## Density and minimum direct gap of crystals of space group I4/mmm from calculation

For 12 crystals of space group I4/mmm, the density and minimum direct gap listed here were calculated with PBE, using the unnamed code. The mean atomic mass is given by the chemical formula alone and was not calculated.

```
crystal     mean atomic mass (u)  density (g/cm³)  minimum direct gap (eV)
Li2MgNb2O7                 28.00              3.9                      2.1
Na4LiH5                    10.39              1.3                      3.9
SrLi2Nb2O7                 33.28              4.6                      2.0
Na4LiF5                    19.39              2.6                      6.1
CdPb2F6                    71.20              7.3                      4.1
CsAgO                      85.59              5.0                      1.5
Sr3Sn2O7                   51.02              5.8                      2.4
Sr2CaCl6                   47.56              2.6                      4.5
MgPb2F6                    61.41              7.2                      4.8
CsAuBr3                   113.92              5.1                      0.8
ZnPb2F6                    65.97              7.5                      4.0
ZnPb2Cl6                   76.94              5.1                      2.8
```

In general, a higher mean atomic mass goes together with a higher density, though not in every case. Against this tendency, CsAgO has a higher mean atomic mass than MgPb2F6 (85.59 u against 61.41 u) but a lower density (5.0 g/cm³ against 7.2 g/cm³).

Compared with MgPb2F6, CsAgO has the heavier atoms, yet its volume per atom of 28.477 Å³, against 14.190 Å³, is enough to make it the less dense of the two. The 4 crystals that contain lead have a mean density of 6.8 g/cm³, the others one of 3.9 g/cm³. Between Na4LiH5 and ZnPb2F6 lies the full spread in density, from 1.3 g/cm³ to 7.5 g/cm³.